Calculated density and lattice parameter a for crystals with the bcc structure

This table contains 7 crystals with the bcc structure with their density and lattice parameter a, calculated with revPBE+D4 in the unnamed plane-wave code.

| crystal | density (g/cm³) | a (Å) |
|---|---|---|
| Bi | 11.5 | 3.92 |
| Mo | 10.4 | 3.13 |
| Nb | 8.6 | 3.30 |
| Fe | 8.4 | 2.81 |
| V | 6.4 | 2.98 |
| Ti | 4.6 | 3.25 |
| Rb | 1.5 | 5.72 |

There is no evident relation between density and lattice parameter a among these crystals. Lattice parameter a ranges from 2.81 Å for Fe to 5.72 Å for Rb.